# Density and volume per atom of crystals of space group Pm-3m

For 6 crystals of space group Pm-3m, the density and volume per atom were calculated with PBE+SOC, using VASP, and are listed in the table. Unlike the other columns, the mean atomic mass is taken from the formula, not calculated.

| crystal | mean atomic mass (u) | density (g/cm³) | volume per atom (Å³) |
|---|---|---|---|
| Sn | 118.7 | 6.7 | 29.49 |
| Te | 127.6 | 6.4 | 32.96 |
| In | 114.8 | 6.4 | 29.62 |
| As | 74.9 | 6.1 | 20.37 |
| Ge | 72.6 | 6.1 | 19.90 |
| Au | 197.0 | 15.9 | 20.54 |

Crystals with a higher mean atomic mass tend to have a higher density as well. The trend does not hold for Te and Sn. Although Te has a higher mean atomic mass (127.6 u versus 118.7 u), its density is lower, at 6.4 g/cm³ compared with 6.7 g/cm³. Although the atoms of Te are heavier than those of Sn, Te is less dense. Its volume per atom of 32.96 Å³, compared with 29.49 Å³, more than offsets the extra mass.